Band gap and effective electron mass of crystals that contain tin

The table below lists 8 crystals that contain tin. For each crystal it gives the band gap and effective electron mass. All values were calculated with LDA in CP2K 2026.2. The structures used here were not relaxed with the same method. They were relaxed beforehand with PBEsol. Keep in mind that LDA tends to give band gaps that are too small. Measured band gaps are usually larger.

| crystal | structure | band gap (eV) | electron mass (mₑ) |
|---|---|---|---|
| Al4SiSnO10 | Amm2 | 3.6 | 0.55 |
| SnSiO4 | C2/m | 2.5 | 0.54 |
| SiGeSnO6 | P1 | 2.9 | 0.47 |
| Ge2SnTe2Se | P3m1 | 0.4 | 0.20 |
| NaLaSn2O6 | P4/mmm | 1.3 | 0.20 |
| Ge3Sn3N8 | Pm | 0.9 | 0.19 |
| GeSnO4 | Pmn2_1 | 0.8 | 0.17 |
| Ge2SnN4 | Imma | 0.9 | 0.16 |

A pattern appears when we sort by band gap. As the band gap becomes larger, the effective electron mass mostly becomes larger. Some crystals may break the pattern. Not every crystal follows this trend. Compare Ge2SnN4 with Ge2SnTe2Se. Ge2SnN4 has the larger band gap of the two, 0.9 eV against 0.4 eV. Yet its effective electron mass is smaller, 0.16 mₑ against 0.20 mₑ.

Take the 3 crystals that contain silicon. Their effective electron mass averages 0.52 mₑ. The other crystals average 0.18 mₑ. The effective electron mass is largest for Al4SiSnO10. Its value is 0.55 mₑ. The effective electron mass is smallest for Ge2SnN4. Its value is 0.16 mₑ.